The formation energy and density of states near the Fermi level shown below were computed for 10 crystals that contain tellurium using r2SCAN+D3(BJ) in VASP.

\begin{tabular}{lrrr}
\hline
crystal & structure & formation energy (eV/atom) & DOS within 0.2 eV of the Fermi level (states/eV per atom) \\
\hline
Ta5Te2 & I4/mmm & -0.215 & 0.62 \\
ReMoTe2Se2 & P3m1 & -0.229 & 0.61 \\
ZrPt2Te3Se3 & Cm & -0.691 & 0.17 \\
TaNbTe2Se2 & P3m1 & -0.692 & 0.89 \\
TiPtTe2Se2 & Cm & -0.746 & 0.19 \\
YNbTe2Se2 & P-6m2 & -0.931 & 0.90 \\
ZrTeSe2 & Pm & -1.082 & 0.12 \\
Zr3Te5Se & R3 & -1.142 & 0.17 \\
ZrHfTe2Se2 & P2/m & -1.282 & 0.08 \\
Hf3Te2Se2S2 & C2/m & -1.466 & 0.10 \\
\hline
\end{tabular}

A higher density of states near the Fermi level generally goes along with a higher formation energy in this set. Not every pair follows this pattern. Although YNbTe2Se2 has a higher density of states near the Fermi level than ReMoTe2Se2, 0.90 states/eV per atom versus 0.61 states/eV per atom, its formation energy of -0.931 eV/atom is lower than that of ReMoTe2Se2, which is -0.229 eV/atom. Of all entries, Ta5Te2 shows the highest formation energy and Hf3Te2Se2S2 the lowest.